## Calculated surface energy and mean nearest-neighbour distance of films with (0001) faces

For each of 9 films with (0001) faces, the file records the surface energy and mean nearest-neighbour distance as calculated with MACE-MPA-0 using MACE 0.3.16.

```
crystal,crystal structure,film,surface energy (J/m²),mean nearest-neighbour distance (Å)
Rh2O3(0001),R-3c,9.3 Å,0.80,1.9696
MgO(0001),P6_3/mmc,10.6 Å,0.76,2.0183
Sc2O3(0001),P-3m1,16.6 Å,0.52,2.1225
Y2O3(0001),R-3c,7.6 Å,1.37,2.1728
La2O3(0001),P-3m1,18.5 Å,0.66,2.4357
Ni(0001),hcp,16.1 Å,2.56,2.4820
Mg3Au(0001),P6_3/mmc,12.8 Å,0.79,2.7691
Al(0001),P6_3/mmc,11.7 Å,0.75,2.8435
La(0001),hcp,8.9 Å,0.59,3.7083
```

The values of mean nearest-neighbour distance span from 1.9696 Å (Rh2O3(0001)) up to 3.7083 Å (La(0001)). Across these entries, surface energy does not follow mean nearest-neighbour distance in any obvious way. La2O3(0001) (2.4357 Å) and Ni(0001) (2.4820 Å) are almost matched in mean nearest-neighbour distance, yet their surface energy differs noticeably, at 0.66 J/m² and 2.56 J/m² respectively.